# Table of work function and density of states near the Fermi level, films that contain gold

The table lists 9 films that contain gold with their work function and density of states near the Fermi level, calculated with PBE+D3(BJ) in CP2K. Prior to these calculations, all structures had been relaxed with PBEsol.

| crystal | crystal structure | film | work function (eV) | DOS within 0.2 eV of the Fermi level (states/eV per atom) |
|---|---|---|---|---|
| In4Au(001) | Ccce | 9.6 Å | 3.85 | 0.4 |
| In2AuSb2(001) | P2/c | 5.7 Å | 3.99 | 0.4 |
| CuAuSn2(010) | Imm2 | 10.5 Å | 4.52 | 0.4 |
| Cu2AgAuSn2(100) | I4mm | 4.1 Å | 4.27 | 0.4 |
| Mg2CdAu(110) | Heusler | 9.4 Å | 4.05 | 0.3 |
| CuAu5Sn6(10-10) | P-3m1 | 11.2 Å | 4.38 | 0.5 |
| LiGaAu(110) | half-Heusler | 10.6 Å | 3.48 | 0.4 |
| MgAu(110) | CsCl type | 9.2 Å | 4.16 | 0.3 |
| AgAu(010) | Pmmn | 6.1 Å | 4.69 | 0.4 |

Of all entries, the work function is largest for AgAu(010), at 4.69 eV, and smallest for LiGaAu(110), at 3.48 eV. Sorting by the density of states near the Fermi level gives no clear ordering of the work function. A mean work function of 4.39 eV is found for the 3 crystals that contain tin, against 4.04 eV for the rest.